# Band gap and effective electron mass of crystals that contain calcium

Here are 6 crystals that contain calcium. Their band gap and effective electron mass were calculated with MS2 in VASP 6.6.1. The crystal structures used here were relaxed with PBEsol first. Mean atomic mass comes straight from the formula, not from the calculations.

\begin{tabular}{lrrrr}
\hline
crystal & structure & band gap (eV) & mean atomic mass (u) & electron mass (mₑ) \\
\hline
CaMoS4 & I4\_1/a & 0.6 & 44.0 & 0.9 \\
Ca2MgCdI2N2 & Cmm2 & 0.9 & 62.3 & 0.3 \\
CaFe2O4 & I4\_1/amd & 1.2 & 30.8 & 2.4 \\
BaCaTi2O6 & I-42m & 2.4 & 36.9 & 1.2 \\
Ca2ZrTiO6 & P4mm & 3.4 & 31.5 & 0.8 \\
CaCdC2O6 & R-3 & 4.0 & 27.3 & 0.8 \\
\hline
\end{tabular}

The band gap and the mean atomic mass tend to move in opposite directions: larger band gap, lower mean atomic mass. One exception is Ca2MgCdI2N2. Its band gap is larger than that of CaMoS4 (0.9 eV vs 0.6 eV), but its mean atomic mass is higher (62.3 u vs 44.0 u). Keep in mind that this type of calculation doesn't establish that every crystal listed can be made. Some are hypothetical.